**Properties of crystals that contain antimony: densities**

For 10 crystals that contain antimony, the densities were calculated with MS2, using VASP, and are collected in the table. The mean atomic mass is derived from the chemical formula rather than from the calculations.

| crystal | mean atomic mass (u) | density (g/cm³) |
|---|---|---|
| Al3InSbP3 (Pmm2) | 51.31 | 3.6 |
| GaInSb2 (C222) | 107.02 | 7.2 |
| Ga4Sb2PN (R3m) | 70.92 | 5.4 |
| BiSb (rock salt) | 165.37 | 8.9 |
| Sb2SeO2 (I4/mmm) | 70.90 | 7.1 |
| Ca3Ag3SbP2 (P-6) | 69.73 | 5.4 |
| Al3InSb4 (P-43m) | 85.35 | 4.6 |
| AlGaSbP (Pmm2) | 62.36 | 4.3 |
| ScGeSbTe4 (I-4m2) | 107.11 | 6.0 |
| K2SrSb2O7 (I4/mmm) | 43.44 | 5.0 |

At the top of the range in density stands BiSb with 8.9 g/cm³. At the bottom stands Al3InSbP3 with 3.6 g/cm³. Where the mean atomic mass is higher, the density is usually higher too. One exception is given by Al3InSb4 and Ca3Ag3SbP2, with values of mean atomic mass of 85.35 u and 69.73 u and values of density of 4.6 g/cm³ and 5.4 g/cm³. Here the crystal with the higher mean atomic mass, Al3InSb4, has the lower density. Density is mean atomic mass divided by volume per atom. For Al3InSb4, the volume per atom is 30.581 Å³, against 21.402 Å³ for Ca3Ag3SbP2, and this difference outweighs the heavier atoms of Al3InSb4. Al3InSb4 is therefore the less dense. Among the listed crystals, 3 contain aluminium. Their mean density is 4.2 g/cm³, compared with 6.4 g/cm³ for the rest.